## Calculated maximum gap near the Fermi level, defect formation energy and outward shift of the neighbours of point defects in crystals that contain tungsten

This page collects calculated maximum gap near the Fermi level, defect formation energy and outward shift of the neighbours for 9 point defects in crystals that contain tungsten. The calculations used r2SCAN+D3(BJ) as implemented in VASP.

| crystal | crystal structure | defect | max. gap near the Fermi level (eV) | defect formation energy (eV) | mean outward shift of neighbours (Å) |
|---|---|---|---|---|---|
| W4Se3S5 | Cm | Se vacancy (site 2 of 3), cell of 23 atoms | 0.6 | 3.140 | −0.07 |
| WSeS | Pm | S vacancy (site 1 of 4), cell of 23 atoms | 0.4 | 3.837 | −0.04 |
| W4SeS7 | Cm | S vacancy (site 3 of 7), cell of 23 atoms | 0.5 | 3.603 | −0.04 |
| WMoTeSe3 | P3m1 | Se-on-Te antisite, cell of 24 atoms | 0.9 | −0.840 | −0.03 |
| W2Mo2SeS7 | P3m1 | S vacancy (site 2 of 7), cell of 35 atoms | 0.3 | 3.352 | −0.01 |
| WMo3S8 | Pmm2 | W-on-Mo antisite (site 1 of 3), cell of 24 atoms | 1.0 | 0.201 | 0.00 |
| WMoS4 | P-6m2 | S-on-Mo antisite, cell of 24 atoms | 0.4 | 6.355 | 0.02 |
| W2Se3S | Pmn2_1 | S-on-W antisite (next to 6 Se), cell of 24 atoms | 0.4 | 4.991 | 0.04 |
| WMoSe4 | P-6m2 | Se-on-W antisite, cell of 24 atoms | 0.4 | 5.156 | 0.08 |

Sorting by defect formation energy roughly reverses the order by maximum gap near the Fermi level: a higher defect formation energy mostly goes with a smaller maximum gap near the Fermi level. An exception appears with the S-on-Mo antisite in WMoS4, whose defect formation energy of 6.355 eV exceeds that of the S vacancy in W2Mo2SeS7 (3.352 eV). Its maximum gap near the Fermi level, 0.4 eV, is nevertheless larger than that of the S vacancy in W2Mo2SeS7, 0.3 eV. Of all entries, the W-on-Mo antisite in WMo3S8 reaches the largest maximum gap near the Fermi level with 1.0 eV, while the S vacancy in W2Mo2SeS7 stays at 0.3 eV, the smallest value listed.

The defects are neutral, and their energies are for atoms exchanged with the pure elements.